Density and volume per atom of crystals that contain oxygen

Calculated values of density and volume per atom for 11 crystals that contain oxygen are collected in the table. The calculations used PET-OMAD-S in UPET 0.3.1. The mean atomic mass is not a result of the calculations but follows directly from the formula.

| crystal | density (g/cm³) | volume per atom (Å³) | mean atomic mass (u) |
|---|---|---|---|
| Li8WO6 (R-3) | 4.397 | 8.44 | 22 |
| Ta2NbWO8 (Immm) | 9.229 | 11.50 | 64 |
| MgVAsO6 (Cm) | 3.617 | 12.56 | 27 |
| Sr2MgTeO6 (Fm-3m) | 5.516 | 12.74 | 42 |
| Ba2TiMoO6 (P4/mmm) | 6.697 | 12.76 | 51 |
| KLaZrTiO6 (F-43m) | 5.327 | 12.88 | 41 |
| Y2O3 (P-3m1) | 5.667 | 13.23 | 45 |
| CrW3O12 (Cm) | 6.069 | 13.60 | 50 |
| BaSrCu4O4 (I-4m2) | 5.908 | 15.27 | 54 |
| HfPbO3 (I4/m) | 8.551 | 16.84 | 87 |
| La2WO6 (I-42m) | 6.062 | 16.97 | 62 |

Crystals with a higher mean atomic mass mostly have a higher density as well, though not without exceptions. Against the trend, the density of BaSrCu4O4 (5.908 g/cm³) is lower than that of CrW3O12 (6.069 g/cm³), even though the mean atomic mass of BaSrCu4O4 is higher, 54 u against 50 u. Recall that density equals mean atomic mass over volume per atom. For masses in u and volumes in Å³, the factor 1.6605 converts the quotient to g/cm³. At the top of the range, Ta2NbWO8 reaches a density of 9.229 g/cm³. At the bottom stands MgVAsO6 with 3.617 g/cm³.